The table below lists formation energy, mean nearest-neighbour distance and minimum direct gap for 7 crystals that contain platinum. All values were calculated with r2SCAN+D3(BJ) in VASP.

| crystal | formation energy (eV/atom) | mean nearest-neighbour distance (Å) | minimum direct gap (eV) |
|---|---|---|---|
| PdPt3S8 (R-3m) | -0.45 | 2.3825 | 0.677 |
| ZrPtSe4 (P2/m) | -0.91 | 2.5737 | 0.679 |
| PtSeS (P2_1/m) | -0.47 | 2.4250 | 0.738 |
| HfPtSe4 (P2/m) | -0.92 | 2.5642 | 0.767 |
| PtSnSe4 (P2/m) | -0.46 | 2.5516 | 0.884 |
| HfPtSe3S (P3m1) | -1.08 | 2.5425 | 1.269 |
| HfPtS4 (P3m1) | -1.19 | 2.4587 | 1.742 |

The minimum direct gap ranges from 0.677 eV for PdPt3S8 to 1.742 eV for HfPtS4. Minimum direct gap and formation energy mostly move in opposite directions. Where the minimum direct gap is larger, the formation energy is usually lower. Compare PtSnSe4 with ZrPtSe4. PtSnSe4 has the larger minimum direct gap of the two, 0.884 eV against 0.679 eV. Its formation energy is still higher, -0.46 eV/atom against -0.91 eV/atom. PdPt3S8 has a minimum direct gap of 0.677 eV and ZrPtSe4 one of 0.679 eV, nearly the same. The formation energy is -0.45 eV/atom for PdPt3S8 but -0.91 eV/atom for ZrPtSe4.